This table covers 9 crystals that contain zirconium. The columns give bulk modulus, volume per atom, minimum optical phonon frequency and formation energy, calculated with MACE-MPA-0+D3(BJ) in MACE.

| crystal | structure | bulk modulus (GPa) | volume per atom (Å³) | min. optical phonon at Γ (cm⁻¹) | formation energy (eV/atom) |
|---|---|---|---|---|---|
| ZrSn3Se8 | P-3m1 | 26.43 | 25.5 | 15 | −0.65 |
| Zr2SeS3 | P3m1 | 41.18 | 23.0 | 20 | −1.56 |
| ZrSn3S8 | C2/m | 46.43 | 22.2 | 31 | −0.80 |
| ZrPtS4 | P2/m | 50.68 | 20.3 | −59 | −0.92 |
| Zr3HfS8 | C2/c | 84.68 | 20.1 | 48 | −1.53 |
| CsZr2BiO6 | P4/mmm | 155.98 | 14.8 | −162 | −2.65 |
| Sr2ZrHfO6 | P4/m | 153.96 | 13.9 | 37 | −3.56 |
| ZrSi4GeO12 | C2 | 34.13 | 13.6 | 52 | −2.82 |
| Zr3Hf3Ge2O16 | C2 | 213.10 | 11.0 | 83 | −3.25 |

ZrSn3Se8 has the highest formation energy in the table, −0.65 eV/atom. The lowest formation energy belongs to Sr2ZrHfO6, with −3.56 eV/atom. A larger volume per atom mostly goes with a higher formation energy. Compare Zr2SeS3 and ZrPtS4. For Zr2SeS3, the volume per atom is 23.0 Å³, for ZrPtS4 it is 20.3 Å³. So the volume per atom of Zr2SeS3 is larger. But the formation energy of Zr2SeS3, −1.56 eV/atom, is lower than that of ZrPtS4, −0.92 eV/atom. The table gives the phonon frequencies. Imaginary frequencies are written as negative numbers. Where one occurs, the structure is not stable as given.